Computed mean nearest-neighbour distance and surface energy of films with (111) faces

This table gives the mean nearest-neighbour distance and surface energy of 13 films with (111) faces. Every value was computed with PET-OMat-S using UPET 0.3.1.

```
crystal	crystal structure	film	mean nearest-neighbour distance (Å)	surface energy (J/m²)
TiPt3(111)	Cu3Au type	6.8 Å	2.73	1.7
Ni(111)	fcc	6.1 Å	2.46	2.1
Mn8N(111)	Fm-3m	4.1 Å	1.97	2.5
Co(111)	fcc	16.1 Å	2.46	2.1
CeAl3(111)	Cu3Au type	9.9 Å	2.92	1.0
Fe(111)	bcc	14.6 Å	2.41	2.8
SrF2(111)	fluorite	6.8 Å	2.50	0.4
Mg2Sn(111)	antifluorite	11.8 Å	2.89	0.4
YPb3(111)	Cu3Au type	11.3 Å	3.23	0.3
Rb2TiCl6(111)	Fm-3m	17.7 Å	2.63	0.0
Cr(111)	bcc	7.3 Å	2.33	3.6
TiZn3(111)	Cu3Au type	8.9 Å	2.67	1.3
LiPd3(111)	Cu3Au type	9.0 Å	2.71	1.1
```

Among all entries, Cr(111) shows the highest surface energy (3.6 J/m²) and Rb2TiCl6(111) the lowest (0.0 J/m²). As a rule, though not always, the entries with a higher surface energy show a smaller mean nearest-neighbour distance. TiPt3(111) and SrF2(111) run against this tendency: TiPt3(111) has the higher surface energy of the two (1.7 J/m² against 0.4 J/m²), yet its mean nearest-neighbour distance is larger (2.73 Å against 2.50 Å).